Calculated surface energy and mean nearest-neighbour distance of films with (10-10) faces

This table contains 11 films with (10-10) faces. Their surface energy and mean nearest-neighbour distance were computed in MACE with MACE-MPA-0.

```
crystal             crystal structure    film  surface energy (J/m²)  mean nearest-neighbour distance (Å)
AgAu(10-10)                      R-3m   5.9 Å                  0.795                                2.847
InSb(10-10)                  wurtzite   8.1 Å                  0.357                                2.823
PtBi2(10-10)                     P31m  17.3 Å                  0.539                                2.779
CrPtSb2(10-10)                  P-3m1   7.1 Å                  0.670                                2.724
Al5Mo(10-10)                   P6_322  12.7 Å                  1.935                                2.689
NiAu(10-10)                      R-3m   4.9 Å                  1.017                                2.516
Cu(10-10)                    P6_3/mmc   4.5 Å                  1.306                                2.515
Al6Co2CuIr3(10-10)              P-3m1   7.3 Å                  2.084                                2.483
WN(10-10)                    wurtzite   5.0 Å                  1.641                                2.021
MgZn3Cd2O6(10-10)                P31m  10.2 Å                  0.698                                1.997
Al5GaN6(10-10)                   P31m  14.1 Å                  2.089                                1.879
```

The mean nearest-neighbour distance ranges from 1.879 Å for Al5GaN6(10-10) to 2.847 Å for AgAu(10-10). Crystals with a larger mean nearest-neighbour distance tend to have a lower surface energy.

One exception is given by Al5Mo(10-10), whose mean nearest-neighbour distance (2.689 Å) is larger than that of MgZn3Cd2O6(10-10) (1.997 Å) while its surface energy (1.935 J/m²) is higher than that of MgZn3Cd2O6(10-10) (0.698 J/m²). Although NiAu(10-10) and Al6Co2CuIr3(10-10) have almost equal mean nearest-neighbour distances (2.516 Å and 2.483 Å), their surface energies are clearly different, at 1.017 J/m² and 2.084 J/m².